Calculated density and volume per atom for crystals that contain bismuth

The density and volume per atom of 9 crystals that contain bismuth, calculated at the r2SCAN level with the unnamed code, are listed in the table. The mean atomic mass is not a calculated result but follows directly from the chemical formula. The synthesisability of these crystals is not addressed by calculations of this type, and a number of them are purely hypothetical.

| crystal | mean atomic mass (u) | density (g/cm³) | volume per atom (Å³) |
|---|---|---|---|
| PtBi2 (Pa-3) | 204.35 | 13.1 | 25.847 |
| PtBi2 (CdI2 type) | 204.35 | 12.3 | 27.680 |
| In2Bi (P6/mmm) | 146.21 | 8.4 | 28.980 |
| LaBiTe2O (P4/nmm) | 123.82 | 6.9 | 29.608 |
| Ni3CuBi2 (P-6m2) | 109.60 | 11.5 | 15.884 |
| TiPbBi2O6 (Pmm2) | 76.90 | 7.5 | 17.133 |
| In2Ag3BiO6 (C2/m) | 71.52 | 7.5 | 15.845 |
| MgZnBi4O12 (Pm) | 62.09 | 7.8 | 13.242 |
| BaNaSnBiO6 (F-43m) | 58.40 | 6.9 | 14.072 |

- Among the crystals listed, LaBiTe2O exhibits the largest volume per atom, at 29.608 Å³, while MgZnBi4O12 exhibits the smallest, at 13.242 Å³.
- As a general tendency, crystals whose mean atomic mass is higher also have a larger volume per atom.
- One counterexample is found in PtBi2 (Pa-3), whose mean atomic mass is higher than that of LaBiTe2O (204.35 u against 123.82 u) while its volume per atom is smaller (25.847 Å³ against 29.608 Å³).
- The mean volume per atom is 17.980 Å³ for the 5 members that contain oxygen and 24.598 Å³ for the remainder of the set.